The following table gives calculated values for the substitution energy, distance to the site's neighbours and change in volume per atom of 12 point defects in crystals that contain gallium. All values come from PBEsol calculations performed in VASP 6.6.1.

| crystal | crystal structure | defect | substitution energy (eV) | mean distance to neighbours (Å) | change in volume (%) |
|---|---|---|---|---|---|
| MgAlGaO4 | Imma | Cu-doped, cell of 28 atoms | 5.19 | 1.964 | -0.177 |
| AlGaO3 | R32 | N-doped, cell of 40 atoms | 5.12 | 1.978 | 0.549 |
| AlGa2N3 | P3m1 | C-doped, +4.5% biaxial strain in the (0001) plane, cell of 24 atoms | 3.54 | 1.994 | 0.480 |
| Al4GaP5 | R3m | C-doped, cell of 30 atoms | 2.50 | 2.002 | -3.418 |
| Al2GaInO6 | P-3m1 | Sn-doped, cell of 40 atoms | 5.85 | 2.030 | 3.695 |
| InGaZnO4 | R3m | Sn-doped, cell of 28 atoms | 1.88 | 2.039 | 3.676 |
| Li3AlGa2O6 | C2/m | Ni-doped, cell of 48 atoms | 4.82 | 2.187 | 1.392 |
| AlGa2P3 | P3m1 | In-doped, cell of 48 atoms | 0.89 | 2.494 | 0.850 |
| Ga3Sb2As | Imm2 | Zn-doped, cell of 30 atoms | 0.35 | 2.537 | -0.616 |
| GaFe3 | P6_3/mmc | Al-doped, cell of 24 atoms | -0.12 | 2.557 | 0.109 |
| Al3Ga3Sb2P4 | Pmm2 | Te-doped, cell of 24 atoms | 0.39 | 2.711 | 0.144 |
| Mg6GaCu | Amm2 | Mn-doped, cell of 32 atoms | 0.71 | 2.895 | -1.550 |

As a rule, those crystals whose substitution energy is higher have a distance to the site's neighbours that is smaller. Not every pair follows the trend. Sn-doped Al2GaInO6, whose substitution energy is higher than that of N-doped AlGaO3 (5.85 eV versus 5.12 eV), has a distance to the site's neighbours of 2.030 Å, which is larger than the 1.978 Å found for N-doped AlGaO3. Among the crystals in the table, Sn-doped Al2GaInO6 has the highest substitution energy, at 5.85 eV, while Al-doped GaFe3 has the lowest, at -0.12 eV. The energies listed refer to neutral defects and to exchange of atoms with the pure elements.